For this report I calculated the change in volume per atom and distance to the site's neighbours of 12 point defects in crystals that contain aluminium with rev-vdW-DF2, using VASP 6.6.1, and the results are collected in the table.

| crystal | crystal structure | defect | change in volume (%) | mean distance to neighbours (Å) |
|---|---|---|---|---|
| AlSe | P-6m2 | P-doped, cell of 32 atoms | -1.71 | 2.3319 |
| Al2B3N5 | Cm | 6.67% C | 0.66 | 1.5514 |
| AlBN2 | Cm | S-doped, cell of 36 atoms | 5.24 | 1.7939 |
| Al | fcc | 12.5% In | 8.30 | 2.9310 |
| AlGe2SbTe5 | P3m1 | P-doped, cell of 36 atoms | -2.56 | 2.7228 |
| AlPS4 | I222 | 4.17% I | 3.78 | 2.7913 |
| AlInTeSe | P3m1 | 25% Sb | 1.51 | 2.6588 |
| Al2TeSe | P3m1 | I-doped, cell of 32 atoms | -0.18 | 2.8990 |
| AlGaIn2Te4 | P3m1 | Zn-doped, cell of 32 atoms | -1.09 | 2.6362 |
| AlCo | CsCl type | 25% Ru | 4.98 | 2.4964 |
| Al4TeSe2S | P3m1 | Bi-doped, cell of 32 atoms | 2.42 | 2.6860 |
| Al2PN | R3m | C-doped, cell of 28 atoms | -0.24 | 2.0137 |

For these crystals, knowing the change in volume per atom does not tell me much about the distance to the site's neighbours. For the 5 crystals that contain tellurium, I got a mean change in volume per atom of 0.02 %, compared with 3.00 % for all other crystals in the table.